For 8 crystals that contain cobalt, the density, net spin moment per atom, density of states near the Fermi level and mean nearest-neighbour distance were calculated with rSCAN using VASP 6.6.1, and the results are given below.

| crystal | density (g/cm³) | net moment per atom (μB) | DOS within 0.2 eV of the Fermi level (states/eV per atom) | mean nearest-neighbour distance (Å) |
|---|---|---|---|---|
| TiAlCo2 (P4/mmm) | 6.538 | 0.254 | 0.31 | 2.514 |
| Al2CoCu (P-6m2) | 5.787 | 0.269 | 0.33 | 2.475 |
| SrCoO3 (cubic perovskite) | 5.925 | 0.534 | 0.61 | 2.053 |
| LiCoO2 (P4/mmm) | 5.037 | 0.761 | 0.39 | 1.881 |
| CoO (rock salt) | 6.714 | 1.500 | 1.81 | 2.100 |
| FeCo3 (Cu3Au type) | 8.790 | 2.023 | 0.60 | 2.495 |
| Fe3Co2Ni (P-3m1) | 8.376 | 2.235 | 1.14 | 2.445 |
| FeCo (Cmmm) | 8.465 | 2.307 | 0.52 | 2.443 |

The density and the net spin moment per atom tend to rise together: a higher density usually goes with a larger net spin moment per atom. An exception is TiAlCo2, whose density of 6.538 g/cm³ is higher than that of LiCoO2 (5.037 g/cm³), while its net spin moment per atom, 0.254 μB, is smaller than that of LiCoO2, 0.761 μB. The net spin moment per atom ranges from 0.254 μB for TiAlCo2 to 2.307 μB for FeCo.